**Crystals that contain silicon: mean nearest-neighbour distance and density**

The table below lists mean nearest-neighbour distance and density for 17 crystals that contain silicon. These are calculated values, obtained with PBE using VASP 6.6.1. It is worth remembering that a calculation of this type cannot say whether a crystal can be made. Some of the ones listed here exist only on paper.

```
crystal             mean nearest-neighbour distance (Å)  density (g/cm³)
Ca2Mg3Si (R-3m)                                  3.1326              2.0
Si11Ge (Cm)                                      2.3697              2.6
Si5Ge (I-4m2)                                    2.3788              2.8
KLaSi4 (Pmmm)                                    2.6663              3.5
TiSiC2 (P3m1)                                    1.9420              3.5
SiTeH2 (P4/mmm)                                  1.9655              4.1
Si4Ge5Sn (R3m)                                   2.4410              4.2
Ti2NbMoSi4 (Pmm2)                                2.6135              5.5
Tl2SiF6 (Fm-3m)                                  2.0277              5.6
MoSi (P2_13)                                     2.4432              7.1
Cr3Mo3Si2 (R32)                                  2.4213              7.9
Zr2Ta2Si3Ge (Pm)                                 2.6508              8.4
VW3Si8 (Immm)                                    2.5856              8.5
Co2PdPtSi2 (P-4m2)                               2.3518              9.5
CoPtSi2 (P2_1/m)                                 2.3287              9.5
Ni3PtSi2Pb2 (Pm)                                 2.4266             10.5
PdPtSi (P4_2/mmc)                                2.4829             11.6
```

At the top end of the mean nearest-neighbour distance column sits Ca2Mg3Si with 3.1326 Å. At the bottom end sits TiSiC2 with 1.9420 Å. In this table there is no clear relation between the density and the mean nearest-neighbour distance.